For 10 crystals that contain lanthanum, the formation energy, mean nearest-neighbour distance and density have been calculated with optB86b-vdW, using VASP 6.6.1. The results are collected in the table below.

```
crystal                    formation energy (eV/atom)  mean nearest-neighbour distance (Å)  density (g/cm³)
LaYV2O8 (I-4)                                   -3.24                               1.8485              5.0
LaAlO3 (cubic perovskite)                       -3.61                               2.0521              6.5
LaZrN2 (R-3m)                                   -1.79                               2.3722              7.4
LaNi5 (P6/mmm)                                  -0.30                               2.5094              8.5
LaNi3Cu2 (P6/mmm)                               -0.27                               2.5295              8.4
LaNi2Cu3 (Cmmm)                                 -0.25                               2.5368              8.3
LaCu5 (P6/mmm)                                  -0.15                               2.6020              8.1
LaIr3Ge2 (P6/mmm)                               -0.66                               2.6436             13.4
LaZnSi (P6_3/mmc)                               -0.67                               2.7045              5.8
LaIr3Pb2 (P6/mmm)                                0.02                               2.8443             14.7
```

Of the crystals in the table, LaIr3Pb2 has the highest formation energy, at 0.02 eV/atom, and LaAlO3 the lowest, at -3.61 eV/atom. The table shows a tendency for formation energy and density to increase together, though not without exceptions. This does not hold for LaCu5 and LaIr3Ge2. The formation energy is -0.15 eV/atom for LaCu5 and -0.66 eV/atom for LaIr3Ge2, while the density is 8.1 g/cm³ and 13.4 g/cm³, so the density of LaCu5 is lower. A further exception is found for LaNi2Cu3 and LaNi5. The formation energy of LaNi2Cu3 is higher (-0.25 eV/atom against -0.30 eV/atom), yet its density is lower than that of LaNi5 (8.3 g/cm³ against 8.5 g/cm³).